Each row is one of 6 crystals of the CsCl type, with its calculated elastic constant C12, formation energy, c-axis Drude plasma energy and c-axis product of resistivity and mean free path. The method was PBE, and the program was VASP 6.6.1.

```
crystal	C12 (GPa)	formation energy (eV/atom)	c-axis Drude plasma energy (eV)	c-axis product of resistivity and mean free path (×10⁻¹⁶ Ω m²)
AlRh	149.70	-1.081	4.844	17.153
CuPd	143.60	-0.117	5.664	9.752
FeCo	154.87	-0.062	6.385	7.597
BeNi	148.53	-0.466	6.529	6.709
ScRu	92.59	-0.506	7.357	6.271
MgAg	55.54	-0.254	8.351	9.496
```

Sort the rows by elastic constant C12, and the c-axis Drude plasma energy mostly falls. FeCo and AlRh go against this. FeCo has the higher elastic constant C12 (154.87 GPa against 149.70 GPa) but the higher c-axis Drude plasma energy (6.385 eV against 4.844 eV). The elastic constant C12 of FeCo is the highest here, at 154.87 GPa. That of MgAg is the lowest, at 55.54 GPa.